My calculations with WC in SIESTA 5.4.2 gave the mean nearest-neighbour distance and minimum direct gap of the 6 crystals that contain oxygen shown in the table. The column with the mean atomic mass only depends on the formula, so it is not a calculated result.

```
crystal             mean nearest-neighbour distance (Å)  minimum direct gap (eV)  mean atomic mass (u)
MgZn5O6 (P-3m1)                                    2.12                     1.53                  37.3
GeO2 (P6_322)                                      1.76                     3.21                  34.9
Ta2O5 (Pmmn)                                       1.93                     2.68                  63.1
Ba2HfTiO6 (P4/mmm)                                 2.17                     2.39                  59.7
CdTiO3 (R-3)                                       1.95                     3.09                  41.7
HfCd2SnO6 (R3)                                     2.11                     1.75                  61.8
```

There is a rough trend in the table. The crystals with a larger mean nearest-neighbour distance usually have a smaller minimum direct gap. I noticed at least one case that does not fit. With 2.17 Å, the mean nearest-neighbour distance of Ba2HfTiO6 is larger than the 2.12 Å of MgZn5O6, but the minimum direct gap of Ba2HfTiO6 is larger, at 2.39 eV against 1.53 eV.